# Sheets that contain tantalum: energy above the bulk, density of states near the Fermi level and work function

The table lists the energy above the bulk, density of states near the Fermi level and work function of 8 sheets that contain tantalum, calculated with r2SCAN+D3(BJ) in GPAW 26.7.0.

```json
[
  {"crystal": "TaMoS4", "form": "single layer", "energy above the bulk (J/m²)": 0.464, "DOS within 0.2 eV of the Fermi level (states/eV per atom)": 0.4, "work function (eV)": 6.112},
  {"crystal": "TaWS4", "form": "single layer", "energy above the bulk (J/m²)": 0.484, "DOS within 0.2 eV of the Fermi level (states/eV per atom)": 0.4, "work function (eV)": 5.991},
  {"crystal": "TaNbPdS6", "form": "2 layers", "energy above the bulk (J/m²)": 0.452, "DOS within 0.2 eV of the Fermi level (states/eV per atom)": 0.1, "work function (eV)": 5.697},
  {"crystal": "TaMoSe4", "form": "single layer", "energy above the bulk (J/m²)": 0.478, "DOS within 0.2 eV of the Fermi level (states/eV per atom)": 0.5, "work function (eV)": 5.600},
  {"crystal": "Ta2PdSe6", "form": "2 layers", "energy above the bulk (J/m²)": 0.444, "DOS within 0.2 eV of the Fermi level (states/eV per atom)": 0.1, "work function (eV)": 5.160},
  {"crystal": "TaPtTe5", "form": "2 layers", "energy above the bulk (J/m²)": 0.413, "DOS within 0.2 eV of the Fermi level (states/eV per atom)": 0.2, "work function (eV)": 4.840},
  {"crystal": "HfTaTe2S2", "form": "3 layers", "energy above the bulk (J/m²)": 0.422, "DOS within 0.2 eV of the Fermi level (states/eV per atom)": 0.5, "work function (eV)": 4.678},
  {"crystal": "HfTaTe4", "form": "2 layers", "energy above the bulk (J/m²)": 0.413, "DOS within 0.2 eV of the Fermi level (states/eV per atom)": 0.5, "work function (eV)": 4.568}
]
```

The largest work function belongs to TaMoS4, at 6.112 eV, while HfTaTe4 has the smallest, at 4.568 eV. The energy above the bulk and the work function tend to rise together: a higher energy above the bulk usually goes with a larger work function. Compared with TaMoS4, TaWS4 has a higher energy above the bulk (0.484 J/m² against 0.464 J/m²) but a smaller work function (5.991 eV against 6.112 eV), which runs against the trend. The 3 crystals that contain tellurium have a mean work function of 4.695 eV, while the others have one of 5.712 eV.